# Electron affinity and band gap for a set of films with (11-20) faces

The table lists the electron affinity and band gap of 7 films with (11-20) faces. All values were calculated with PBE in SIESTA 5.4.2. The geometry of each crystal was relaxed beforehand, using LDA.

```
crystal,crystal structure,film,electron affinity (eV),band gap (eV)
Ge2SnTe2Se(11-20),P3m1,6.2 Å,4.067,0.4
Al3BAs4(11-20),R3m,7.7 Å,4.126,0.9
Ga3As2N(11-20),P3m1,7.4 Å,4.044,1.0
AlGa4As3P2(11-20),R3m,7.8 Å,3.995,1.1
InAs(11-20),wurtzite,4.3 Å,3.365,1.8
ScInCdO4(11-20),R3m,3.4 Å,3.561,2.1
ScZnAlO4(11-20),R3m,4.8 Å,2.386,3.1
```

The electron affinity ranges from 2.386 eV for ScZnAlO4(11-20) to 4.126 eV for Al3BAs4(11-20). As a tendency, the band gap is smaller in crystals whose electron affinity is larger. This does not hold for every pair. The tendency fails for Al3BAs4(11-20) and Ge2SnTe2Se(11-20). Of the two, Al3BAs4(11-20) has the larger electron affinity, with 4.126 eV against 4.067 eV. But the band gap of Al3BAs4(11-20) is larger: 0.9 eV against 0.4 eV. The 4 crystals that contain arsenic have a mean electron affinity of 3.883 eV. For the others, the mean is 3.338 eV.